**Films that contain indium and their calculated surface energy and mean nearest-neighbour distance**

What you see in the table are the surface energy and mean nearest-neighbour distance of 8 films that contain indium, calculated with PET-OMAD-S using UPET.

| crystal | crystal structure | film | surface energy (J/m²) | mean nearest-neighbour distance (Å) |
|---|---|---|---|---|
| Al2GaInN4(100) | I-4 | 4.5 Å | 2.21 | 1.81 |
| ScInN2(11-20) | R-3m | 14.8 Å | 2.14 | 2.19 |
| Ti2InNi2(100) | P4_2/mnm | 13.7 Å | 1.95 | 2.49 |
| V2In(110) | I4/mmm | 8.9 Å | 1.72 | 2.43 |
| TaInO4(001) | P2/c | 5.2 Å | 1.32 | 1.91 |
| In4CdAs4S(11-20) | R3m | 8.7 Å | 0.49 | 2.58 |
| AgInTe2(11-20) | R3m | 9.2 Å | 0.20 | 2.74 |
| InTlS2(100) | I4/mcm | 11.6 Å | 0.18 | 2.68 |

Of all the crystals here, AgInTe2(11-20) has the largest mean nearest-neighbour distance, at 2.74 Å, and Al2GaInN4(100) has the smallest, at 1.81 Å. In general, a higher surface energy comes with a smaller mean nearest-neighbour distance in this table, with some exceptions. Not every pair fits. For Ti2InNi2(100) the surface energy is 1.95 J/m² and for TaInO4(001) it is 1.32 J/m², so Ti2InNi2(100) is ahead there. Its mean nearest-neighbour distance, however, is larger: 2.49 Å for Ti2InNi2(100), 1.91 Å for TaInO4(001).